This entry collects calculated values of the work function, surface energy, mean nearest-neighbour distance and density of states near the Fermi level for 17 films with (001) faces that contain palladium. All calculations were carried out in VASP at the PBEsol level.

| crystal | crystal structure | film | work function (eV) | surface energy (J/m²) | mean nearest-neighbour distance (Å) | DOS within 0.2 eV of the Fermi level (states/eV per atom) |
|---|---|---|---|---|---|---|
| AuPd2(001) | Cmcm | 4.0 Å | 5.34 | 1.72 | 2.717 | 1.3 |
| NiPd3(001) | C2/c | 6.6 Å | 5.24 | 1.73 | 2.583 | 1.8 |
| Pd(001) | fcc | 15.5 Å | 5.22 | 1.90 | 2.728 | 2.2 |
| Pd4S(001) | P-42_1c | 5.5 Å | 5.16 | 1.29 | 2.258 | 0.8 |
| NiPd(001) | C2/m | 13.0 Å | 5.05 | 2.09 | 2.503 | 1.6 |
| Pd2Pt3(001) | C2/m | 8.7 Å | 5.02 | 2.04 | 2.676 | 1.7 |
| Pd4Se(001) | P-42_1c | 5.6 Å | 4.95 | 1.26 | 2.391 | 0.8 |
| TiPdSi2(001) | P2_1/m | 13.7 Å | 4.94 | 2.07 | 2.424 | 0.6 |
| FeCo2Pd2(001) | C2/m | 10.4 Å | 4.83 | 2.19 | 2.414 | 1.0 |
| PdSeS(001) | P2_1/c | 11.6 Å | 4.76 | 0.61 | 2.269 | 0.3 |
| NiPdSi2(001) | P2_1 | 13.9 Å | 4.74 | 0.85 | 2.394 | 0.4 |
| Ni2PdSb4(001) | C2/m | 15.9 Å | 4.58 | 0.63 | 2.573 | 0.5 |
| NbPdSi(001) | Pnma | 7.4 Å | 4.35 | 2.51 | 2.504 | 0.8 |
| Co2Pd(001) | Immm | 15.8 Å | 4.34 | 2.77 | 2.474 | 1.1 |
| PdSn(001) | Pnma | 12.6 Å | 4.24 | 1.17 | 2.657 | 0.5 |
| PdSi(001) | Pmmn | 15.0 Å | 4.23 | 1.21 | 2.440 | 0.2 |
| PdSn4(001) | Ccce | 6.4 Å | 4.17 | 0.76 | 2.638 | 0.5 |

Of all entries, the surface energy is highest for Co2Pd(001) and lowest for PdSeS(001), the values being 2.77 J/m² and 0.61 J/m² respectively. Crystals with a higher density of states near the Fermi level tend, on the whole, to have a higher surface energy as well. One departure from this pattern concerns NiPd3(001) and NbPdSi(001). The density of states near the Fermi level of NiPd3(001) is higher (1.8 states/eV per atom against 0.8 states/eV per atom), while its surface energy is lower (1.73 J/m² against 2.51 J/m²). The same departure is seen for Pd(001) relative to Co2Pd(001): with 2.2 states/eV per atom against 1.1 states/eV per atom, Pd(001) has the higher density of states near the Fermi level, and yet its surface energy (1.90 J/m²) is lower than that of Co2Pd(001) (2.77 J/m²).